The following table gives calculated values of change in volume per atom and maximum atomic spin moment for 15 point defects in crystals that contain silicon. All values were obtained with PBEsol in the unnamed code.

| crystal | crystal structure | defect | change in volume (%) | max. spin moment of an atom (μB) |
|---|---|---|---|---|
| Si2CO6 | C2 | 25% B | 1.87 | 0.1 |
| MgSiN2 | Pna2_1 | 6.25% Se | 5.62 | 0.1 |
| SiC | P3m1 | Ni-doped, cell of 70 atoms | 0.14 | 0.8 |
| SiO2 | rutile | 6.25% N, +1% biaxial strain in the (001) plane | 0.52 | 0.5 |
| Co3PtSi4 | Amm2 | Pd-doped, cell of 32 atoms | 2.20 | 0.3 |
| BeAg2SiS4 | I-4 | Sb-doped, cell of 40 atoms | 2.61 | 0.1 |
| MnFePdSi | F-43m | 12.5% Pt | 0.17 | 3.1 |
| HfCoNiSi2 | C2/m | Zn-doped, cell of 30 atoms | 1.13 | 0.1 |
| CoSi | CsCl type | Ga-doped, cell of 32 atoms | 0.49 | 0.6 |
| ZnSiO3 | R-3 | Au-doped, cell of 40 atoms | 2.58 | 0.5 |
| Fe2SiGe | P-6m2 | Ga-doped, cell of 36 atoms | 0.78 | 1.3 |
| WSi2 | I4/mmm | Fe-doped, cell of 27 atoms | −1.06 | 1.4 |
| In2Si2O7 | C2/m | Ag-doped, cell of 33 atoms | −0.02 | 0.8 |
| Si5GeN8 | I-4 | Bi-doped, cell of 56 atoms | 2.95 | 0.1 |
| Mn3Si | Fm-3m | 16.7% Co | −0.92 | 2.2 |

The change in volume per atom is largest for MgSiN2 with 6.25% Se, at 5.62 %, and smallest for Fe-doped WSi2, at −1.06 %. The table shows a broad inverse tendency: where the maximum atomic spin moment is larger, the change in volume per atom is usually smaller. Au-doped ZnSiO3 departs from this trend. Its maximum atomic spin moment is larger than that of Zn-doped HfCoNiSi2 (0.5 μB against 0.1 μB), yet its change in volume per atom is larger (2.58 % against 1.13 %).